# Calculated values of maximum shift of a host atom, defect formation energy and outward shift of the neighbours for magnesium vacancies

We calculated the maximum shift of a host atom, defect formation energy and outward shift of the neighbours of 15 magnesium vacancies with PET-OMat-S as implemented in UPET 0.3.1, and the values are collected in the table.

```
crystal      crystal structure                                                defect  max. shift of a host atom (Å)  defect formation energy (eV)  mean outward shift of neighbours (Å)
Mg3Te2Se                 I-4m2  Mg vacancy (next to 2 Se and 2 Te), cell of 29 atoms                           0.69                          3.90                                  −0.2
MgZn2CdTe4               P-4m2                          Mg vacancy, cell of 31 atoms                           0.16                          3.17                                  −0.2
La4Mg3Zn                 Im-3m                          Mg vacancy, cell of 31 atoms                           0.10                          0.98                                  −0.1
Mg7Al                    P-6m2            Mg vacancy (site 3 of 3), cell of 47 atoms                           0.04                          0.68                                   0.0
Mg3As2                P4_2/nmc            Mg vacancy (site 3 of 3), cell of 39 atoms                           0.27                          2.84                                   0.0
Mg2Zn4Te3S3               P3m1            Mg vacancy (site 2 of 2), cell of 35 atoms                           0.19                          3.98                                   0.1
Mg2SeS                    R-3m                          Mg vacancy, cell of 27 atoms                           0.14                          4.04                                   0.1
MgS                  rock salt                          Mg vacancy, cell of 53 atoms                           0.10                          3.84                                   0.1
MgO                  rock salt                          Mg vacancy, cell of 31 atoms                           0.11                          8.25                                   0.1
Mg2SiGeN4                 P2_1            Mg vacancy (site 2 of 2), cell of 31 atoms                           0.23                          6.16                                   0.1
Mg3Zn2O5                  R-3m            Mg vacancy (site 2 of 2), cell of 39 atoms                           0.13                          6.91                                   0.1
Mg2ZnO3                   Pmmm            Mg vacancy (site 1 of 3), cell of 47 atoms                           0.15                          7.17                                   0.1
MgSnO3                     R-3                          Mg vacancy, cell of 39 atoms                           0.17                          8.90                                   0.1
MgCu2O4                 I4_1/a                          Mg vacancy, cell of 27 atoms                           0.22                          8.22                                   0.2
Mg2Zn3O5                   R3m            Mg vacancy (site 1 of 2), cell of 29 atoms                           0.29                          8.05                                   0.3
```

On the whole, the outward shift of the neighbours and the defect formation energy rose together: crystals whose outward shift of the neighbours was larger mostly also had a higher defect formation energy. The trend was broken by the Mg vacancy in Mg7Al and the Mg vacancy in Mg3Te2Se: although the outward shift of the neighbours was larger for the Mg vacancy in Mg7Al (0.0 Å) than for the Mg vacancy in Mg3Te2Se (−0.2 Å), the defect formation energy of the Mg vacancy in Mg7Al was lower, at 0.68 eV against 3.90 eV. Grouping the crystals showed that the 6 that contain oxygen had an average defect formation energy of 7.92 eV, while the remaining ones had an average of 3.29 eV. With 8.90 eV, the Mg vacancy in MgSnO3 showed the highest defect formation energy of all entries. At the other end, the defect formation energy of the Mg vacancy in Mg7Al was 0.68 eV.